The table lists the band gap and effective hole mass of 8 crystals that contain nitrogen, calculated with r2SCAN in VASP.

```
crystal           band gap (eV)  hole mass (mₑ)
TaN (I4_1md)              0.743            0.19
Y2AlN3 (C2/m)             1.062            0.38
YSc2GaN4 (Pmmm)           0.967            0.40
Sc3Al2BN6 (Amm2)          1.216            0.41
Sc2InN3 (P-3m1)           1.406            0.42
Sc3Al3Ga2N8 (Cm)          1.929            0.48
ScAlIn2N4 (C2/m)          2.016            0.49
Ti2CN4 (P-3m1)            1.134            1.44
```

In general, the effective hole mass is larger where the band gap is larger. Contrary to this tendency, the effective hole mass of Sc2InN3 (0.42 mₑ) is smaller than that of Ti2CN4 (1.44 mₑ), even though the band gap of Sc2InN3 (1.406 eV) is larger than that of Ti2CN4 (1.134 eV). ScAlIn2N4 has the largest band gap in the table, 2.016 eV. The smallest value, 0.743 eV, belongs to TaN.